# Table of mean nearest-neighbour distance and Fermi velocity for crystals of space group Cmmm

The table below gives the mean nearest-neighbour distance and Fermi velocity of 12 crystals of space group Cmmm, as calculated with r2SCAN in VASP 6.6.1.

| crystal | mean nearest-neighbour distance (Å) | mean Fermi velocity (×10⁵ m/s) |
|---|---|---|
| InAg2Sn | 3.089 | 11.969 |
| Al3Ag | 2.827 | 10.819 |
| MgAl3 | 2.889 | 10.596 |
| TaNb | 2.863 | 5.546 |
| HfSi | 2.702 | 5.420 |
| Ta3Ga | 2.775 | 4.483 |
| IrW | 2.667 | 4.128 |
| CuIr | 2.573 | 3.952 |
| Ti2AlGa | 2.792 | 3.684 |
| AgPd3 | 2.768 | 3.463 |
| NiIr | 2.533 | 3.244 |
| Ti2AlCu | 2.699 | 3.200 |

The mean nearest-neighbour distance is largest for InAg2Sn (3.089 Å) and smallest for NiIr (2.533 Å). The mean nearest-neighbour distance and the Fermi velocity broadly rise together: the crystals with a larger mean nearest-neighbour distance mostly have a higher Fermi velocity. An exception is seen with Ti2AlGa and HfSi: Ti2AlGa has the larger mean nearest-neighbour distance (2.792 Å against 2.702 Å), yet its Fermi velocity (3.684 ×10⁵ m/s) is lower than that of HfSi (5.420 ×10⁵ m/s).